# Notes on lattice parameter c and net spin moment per atom in crystals of space group P6_3/mmc that contain carbon

Below are 6 crystals of space group P6_3/mmc that contain carbon with their lattice parameter c and net spin moment per atom. All values were calculated in VASP at the PBE+U level. Whether every crystal here can be made is not something these calculations show. Some are purely on paper.

```
crystal	c (Å)	net moment per atom (μB)
GdAl3C3	17.46	1.001
Eu3Pd7BC	15.43	1.769
Gd3Pd7BC	15.10	1.825
Gd3NiPt6C2	14.80	1.835
Eu3Ni7BC	14.31	1.758
Ba3Eu3Bi2C2	12.85	1.920
```

Of all entries, GdAl3C3 shows the largest lattice parameter c (17.46 Å) and Ba3Eu3Bi2C2 the smallest (12.85 Å). In crystals whose net spin moment per atom is larger, the lattice parameter c is mostly smaller.

The trend fails for Gd3Pd7BC and Eu3Ni7BC. Although the net spin moment per atom of Gd3Pd7BC is larger (1.825 μB, against 1.758 μB), its lattice parameter c is larger, at 15.10 Å against 14.31 Å. Split by whether they contain gadolinium: 3 crystals do, with a mean lattice parameter c of 15.79 Å, and the rest average 14.20 Å.